**Density and minimum direct gap for a set of crystals of three elements**

Calculations with PBEsol+D3(BJ) in VASP provided the density and minimum direct gap of the 8 crystals of three elements in the table.

| crystal | density (g/cm³) | minimum direct gap (eV) |
|---|---|---|
| AlBP2 (P-4m2) | 2.698 | 0.5 |
| AlGa2As3 (P6_3mc) | 4.892 | 0.9 |
| CsPbI3 (cubic perovskite) | 5.170 | 1.0 |
| LiBeP (P4/nmm) | 2.148 | 1.6 |
| AlGa2P3 (P6_3mc) | 3.641 | 1.6 |
| AlGa2N3 (P6_3mc) | 5.302 | 2.6 |
| NaHS (P2_1/m) | 1.998 | 3.3 |
| CsCdF3 (cubic perovskite) | 5.740 | 4.5 |

With 5.740 g/cm³, the density of CsCdF3 is the highest in the set. With 1.998 g/cm³, that of NaHS is the lowest. The data give no indication of a systematic dependence of the minimum direct gap on the density.

For the 3 crystals that contain phosphorus, the mean density is 2.829 g/cm³. For the remaining crystals it is 4.620 g/cm³. In the series AlGa2N3 5.302 g/cm³, AlGa2P3 3.641 g/cm³, AlGa2As3 4.892 g/cm³, one element is replaced by the next member down its group, and the density does not change monotonically.